For 6 crystals that contain indium, we calculated the density and maximum zone-centre phonon frequency without LO shift with HISS in the unnamed plane-wave code, and the results are listed in the table.

```
crystal     structure  density (g/cm³)  max. phonon at Γ, no LO shift (cm⁻¹)
AgInTe2         I-42d             5.88                                172.04
ScIn3N4         P-43m             6.20                                652.09
GaIn3N4         P-43m             6.95                                657.43
In3BN4          P-43m             7.04                                728.28
In2Cu          I4/mcm             8.25                                173.94
In2Rh    antifluorite             8.87                                168.01
```

The highest maximum zone-centre phonon frequency without LO shift in the table belongs to In3BN4, at 728.28 cm⁻¹, and the lowest to In2Rh, at 168.01 cm⁻¹. Sorting the table by density does not put the maximum zone-centre phonon frequency without LO shift in any recognisable order.